Computed maximum zone-centre phonon frequency without LO shift and density of selected crystals that contain iridium

The table below lists the maximum zone-centre phonon frequency without LO shift and density of 15 crystals that contain iridium, calculated with CHGNet 0.3.0 in the chgnet package. Note the mean atomic mass column: it comes straight from the formula rather than from the calculations.

```json
[
  {"crystal": "TaIr3", "structure": "Cu3Au type", "max. phonon at Γ, no LO shift (cm⁻¹)": 102.4, "density (g/cm³)": 20.76, "mean atomic mass (u)": 189.40},
  {"crystal": "FeIr3", "structure": "Cu3Au type", "max. phonon at Γ, no LO shift (cm⁻¹)": 115.1, "density (g/cm³)": 19.14, "mean atomic mass (u)": 158.13},
  {"crystal": "IrRu", "structure": "WC type", "max. phonon at Γ, no LO shift (cm⁻¹)": 147.9, "density (g/cm³)": 17.14, "mean atomic mass (u)": 146.64},
  {"crystal": "IrMo3", "structure": "Pm-3n", "max. phonon at Γ, no LO shift (cm⁻¹)": 171.3, "density (g/cm³)": 12.88, "mean atomic mass (u)": 120.02},
  {"crystal": "IrSi", "structure": "P2_13", "max. phonon at Γ, no LO shift (cm⁻¹)": 214.8, "density (g/cm³)": 13.47, "mean atomic mass (u)": 110.15},
  {"crystal": "Cu2Ir", "structure": "CdI2 type", "max. phonon at Γ, no LO shift (cm⁻¹)": 228.6, "density (g/cm³)": 13.45, "mean atomic mass (u)": 106.44},
  {"crystal": "V3Ir", "structure": "Pm-3n", "max. phonon at Γ, no LO shift (cm⁻¹)": 161.3, "density (g/cm³)": 10.47, "mean atomic mass (u)": 86.26},
  {"crystal": "VIr3O6", "structure": "R3", "max. phonon at Γ, no LO shift (cm⁻¹)": 662.3, "density (g/cm³)": 10.99, "mean atomic mass (u)": 72.36},
  {"crystal": "TaIr2RuO8", "structure": "Cmm2", "max. phonon at Γ, no LO shift (cm⁻¹)": 673.4, "density (g/cm³)": 9.76, "mean atomic mass (u)": 66.20},
  {"crystal": "IrWO5", "structure": "Amm2", "max. phonon at Γ, no LO shift (cm⁻¹)": 825.9, "density (g/cm³)": 7.88, "mean atomic mass (u)": 65.15},
  {"crystal": "TiIr2WO8", "structure": "Pm", "max. phonon at Γ, no LO shift (cm⁻¹)": 678.5, "density (g/cm³)": 9.17, "mean atomic mass (u)": 62.01},
  {"crystal": "IrRuO4", "structure": "Cmmm", "max. phonon at Γ, no LO shift (cm⁻¹)": 601.3, "density (g/cm³)": 9.11, "mean atomic mass (u)": 59.55},
  {"crystal": "Sr3CoIrO6", "structure": "R-3c", "max. phonon at Γ, no LO shift (cm⁻¹)": 564.9, "density (g/cm³)": 6.62, "mean atomic mass (u)": 55.46},
  {"crystal": "VIr2RuO8", "structure": "Cmm2", "max. phonon at Γ, no LO shift (cm⁻¹)": 613.1, "density (g/cm³)": 8.52, "mean atomic mass (u)": 55.37},
  {"crystal": "NbVIr2O8", "structure": "Immm", "max. phonon at Γ, no LO shift (cm⁻¹)": 639.4, "density (g/cm³)": 8.01, "mean atomic mass (u)": 54.69}
]
```

If the crystals are compared in pairs, the one with the higher mean atomic mass usually has the lower maximum zone-centre phonon frequency without LO shift. VIr3O6 and Sr3CoIrO6 go against this tendency. The mean atomic mass is higher for VIr3O6 (72.36 u) than for Sr3CoIrO6 (55.46 u), whereas the maximum zone-centre phonon frequency without LO shift of VIr3O6, 662.3 cm⁻¹, is higher than that of Sr3CoIrO6, 564.9 cm⁻¹. For the 8 crystals that contain oxygen, the mean maximum zone-centre phonon frequency without LO shift comes to 657.4 cm⁻¹. For all other crystals it is 163.1 cm⁻¹.